The table lists 11 crystals that contain hafnium. For each, it gives the transverse speed of sound, maximum zone-centre phonon frequency without LO shift and Grüneisen parameter. All values were calculated with PET-OMAD-S in UPET 0.3.1.

<table>
<tr><th>crystal</th><th>structure</th><th>transverse speed of sound (km/s)</th><th>max. phonon at Γ, no LO shift (cm⁻¹)</th><th>Grüneisen parameter at 300 K</th></tr>
<tr><td>HfTeS</td><td>F-43m</td><td>1.50</td><td>303</td><td>0.939</td></tr>
<tr><td>HfSiS</td><td>P4/nmm</td><td>3.27</td><td>373</td><td>1.395</td></tr>
<tr><td>HfNiGe</td><td>half-Heusler</td><td>2.63</td><td>239</td><td>1.428</td></tr>
<tr><td>HfGeSe</td><td>P4/nmm</td><td>2.61</td><td>212</td><td>1.604</td></tr>
<tr><td>Hf2TiC3</td><td>Immm</td><td>3.89</td><td>660</td><td>1.648</td></tr>
<tr><td>HfRu</td><td>CsCl type</td><td>2.64</td><td>159</td><td>1.659</td></tr>
<tr><td>HfTaC2</td><td>R-3m</td><td>3.51</td><td>697</td><td>1.664</td></tr>
<tr><td>Hf2TaC3</td><td>P-3m1</td><td>3.58</td><td>658</td><td>1.696</td></tr>
<tr><td>HfAlCu2</td><td>Heusler</td><td>2.11</td><td>253</td><td>1.847</td></tr>
<tr><td>Hf2TiN3</td><td>P-3m1</td><td>3.60</td><td>559</td><td>1.885</td></tr>
<tr><td>HfPt</td><td>Cmcm</td><td>1.92</td><td>155</td><td>1.919</td></tr>
</table>

A higher transverse speed of sound mostly goes with a higher maximum zone-centre phonon frequency without LO shift. The link is not strict. Not every pair fits. HfRu has the higher transverse speed of sound, 2.64 km/s compared with 1.50 km/s for HfTeS. Its maximum zone-centre phonon frequency without LO shift, 159 cm⁻¹, is lower than the 303 cm⁻¹ of HfTeS. The same kind of exception appears with Hf2TiN3 and HfTaC2. Hf2TiN3 has the higher transverse speed of sound of the two. It has 3.60 km/s, and HfTaC2 has 3.51 km/s. The maximum zone-centre phonon frequency without LO shift of Hf2TiN3 is nonetheless lower. Hf2TiN3 has 559 cm⁻¹, and HfTaC2 has 697 cm⁻¹. The top value of the maximum zone-centre phonon frequency without LO shift belongs to HfTaC2: 697 cm⁻¹. The bottom value belongs to HfPt: 155 cm⁻¹.